Work function, density of states near the Fermi level and surface energy of films that contain carbon

We calculated the work function, density of states near the Fermi level and surface energy of 6 films that contain carbon with PBEsol, using VASP. The results are shown in the table below.

| crystal | crystal structure | film | work function (eV) | DOS within 0.2 eV of the Fermi level (states/eV per atom) | surface energy (J/m²) |
|---|---|---|---|---|---|
| TiTa2C3(100) | C2/m | 6.6 Å | 3.60 | 0.236 | 1.9 |
| ZrNbCN(11-20) | P3m1 | 7.8 Å | 3.65 | 0.557 | 3.3 |
| Si7C(11-20) | R3m | 5.5 Å | 5.01 | 0.233 | 1.1 |
| TiTaC(11-20) | R3m | 4.6 Å | 3.48 | 1.004 | 3.4 |
| ZrTiMo2C4(010) | C2/m | 6.2 Å | 3.89 | 0.543 | 3.1 |
| AlInTeC(11-20) | R3m | 5.4 Å | 4.32 | 0.613 | 0.6 |

In this table, a larger work function mostly comes with a lower surface energy. We should read this as a tendency, since not every pair of crystals follows it. One exception is given by ZrNbCN(11-20) and TiTa2C3(100), with values of work function of 3.65 eV and 3.60 eV and values of surface energy of 3.3 J/m² and 1.9 J/m². Here the crystal with the larger work function, ZrNbCN(11-20), has the higher surface energy. For TiTa2C3(100) the work function is 3.60 eV, and for ZrNbCN(11-20) it is 3.65 eV, which is very close. The surface energy of the two is not close at all: 1.9 J/m² compared with 3.3 J/m². The 3 crystals that contain titanium have a mean work function of 3.66 eV, while the rest have a mean of 4.33 eV.